## Point defects in crystals that contain sulfur: calculated change in volume per atom and distance to the site's neighbours

The table below lists the change in volume per atom and distance to the site's neighbours of 8 point defects in crystals that contain sulfur, calculated with PBEsol in the unnamed code.

```
crystal     crystal structure                      defect  change in volume (%)  mean distance to neighbours (Å)
CdCu2GeS4              Pmn2_1  Ag-doped, cell of 32 atoms                  -0.6                             2.49
Zn2Cd2SeS3                R3m  Mg-doped, cell of 48 atoms                  -0.4                             2.43
Pb3SeS2                  C2/m                    5.56% Bi                  -0.2                             2.91
Ga2S3                      Cc  Al-doped, cell of 40 atoms                   0.0                             2.27
Li2S             antifluorite  Zn-doped, cell of 48 atoms                   0.2                             2.39
TiS2                    Fd-3m  Hf-doped, cell of 48 atoms                   1.2                             2.50
BeS               zinc blende                    6.25% Br                   1.4                             2.38
Ag2GeTeS2                Imm2                      25% Cd                   2.4                             2.62
```

Ag2GeTeS2 with 25% Cd tops the table for change in volume per atom with 2.4 %, while Ag-doped CdCu2GeS4 comes last with -0.6 %. Within this set, knowing the distance to the site's neighbours of a crystal says little about its change in volume per atom. Although the distance to the site's neighbours of Ag-doped CdCu2GeS4 (2.49 Å) is close to that of Hf-doped TiS2 (2.50 Å), their change in volume per atom differs markedly: -0.6 % against 1.2 %.